The following data cover 8 platinum interstitials. For each crystal they give the maximum shift of a host atom and defect formation energy, calculated with PET-OMAD-S in UPET.

```
crystal  crystal structure                                                                      defect  max. shift of a host atom (Å)  defect formation energy (eV)
PtS               P4_2/mmc  Pt interstitial, +1.5% biaxial strain in the (001) plane, cell of 33 atoms                            1.2                         2.721
GaPt5P              P4/mmm                                           Pt interstitial, cell of 29 atoms                            1.1                         2.948
SrPtSi               P2_13                                           Pt interstitial, cell of 25 atoms                            0.6                         0.855
PtGe2                 Pnnm                                           Pt interstitial, cell of 25 atoms                            0.6                         0.854
LaPt5               P6/mmm                                           Pt interstitial, cell of 37 atoms                            0.5                         1.213
PtSi                  Pnma                                           Pt interstitial, cell of 33 atoms                            0.4                         3.424
Ga7Pt3               Im-3m                                           Pt interstitial, cell of 41 atoms                            0.2                         0.623
CdPt5As             P4/mmm                                           Pt interstitial, cell of 29 atoms                            0.1                         1.771
```

At 3.424 eV, the defect formation energy of the Pt interstitial in PtSi is the highest in the set. At 0.623 eV, that of the Pt interstitial in Ga7Pt3 is the lowest. Knowing the maximum shift of a host atom of a crystal in this table says little about its defect formation energy. Defects here are uncharged. The pure elements serve as the reservoir for atoms added or removed.